**Films with (001) faces: calculated minimum direct gap and ionisation energy**

The entries of the following table give the minimum direct gap and ionisation energy of 19 films with (001) faces, as computed with LDA in CP2K 2026.2. The crystal structures were not relaxed with the method used for the properties but, in a preceding step, with PBE.

\begin{tabular}{lrrrr}
\hline
crystal & crystal structure & film & minimum direct gap (eV) & ionisation energy (eV) \\
\hline
TiO2(001) & C2/m & 12.7 Å & 2.649 & 7.25 \\
ZrO2(001) & I4\_1/amd & 8.1 Å & 3.189 & 6.29 \\
MgTiO3(001) & C2/m & 17.8 Å & 2.045 & 8.39 \\
AgCl(001) & rock salt & 11.2 Å & 1.931 & 5.97 \\
KIO4(001) & I4\_1/a & 6.5 Å & 2.761 & 7.84 \\
Si(001) & Ia-3 & 6.7 Å, H-capped & 1.116 & 4.33 \\
Mg2ZnO3(001) & Immm & 18.2 Å & 1.284 & 4.58 \\
CaZnF4(001) & I4\_1/a & 11.2 Å & 4.707 & 8.69 \\
Na2SO4(001) & Fddd & 15.6 Å & 4.441 & 7.13 \\
NaVO3(001) & C2/c & 11.2 Å & 2.836 & 7.18 \\
Ge(001) & P4\_32\_12 & 7.1 Å, H-capped & 1.492 & 4.83 \\
PbSeO3(001) & P2\_1/m & 6.4 Å & 3.665 & 6.15 \\
MgGeO3(001) & C2/m & 11.8 Å & 2.269 & 7.22 \\
Si2Ge(001) & C2/m & 22.5 Å, H-capped & 0.526 & 4.16 \\
KSbSe2(001) & P2/c & 18.8 Å & 0.983 & 5.08 \\
MgZnO2(001) & I4\_1/amd & 8.6 Å & 2.542 & 4.98 \\
MgSiO3(001) & C2/m & 22.2 Å & 2.429 & 6.40 \\
Sc2AlN3(001) & Immm & 9.2 Å & 0.901 & 3.65 \\
ZrTiO4(001) & P2/c & 7.7 Å & 2.331 & 6.51 \\
\hline
\end{tabular}

In these crystals, a higher ionisation energy generally goes along with a larger minimum direct gap. Comparing MgTiO3(001) with PbSeO3(001) shows a departure from the tendency: MgTiO3(001) has the higher ionisation energy (8.39 eV versus 6.15 eV) but the smaller minimum direct gap (2.045 eV versus 3.665 eV). Of the crystals listed, CaZnF4(001) has the largest minimum direct gap (4.707 eV), while the smallest minimum direct gap belongs to Si2Ge(001) (0.526 eV).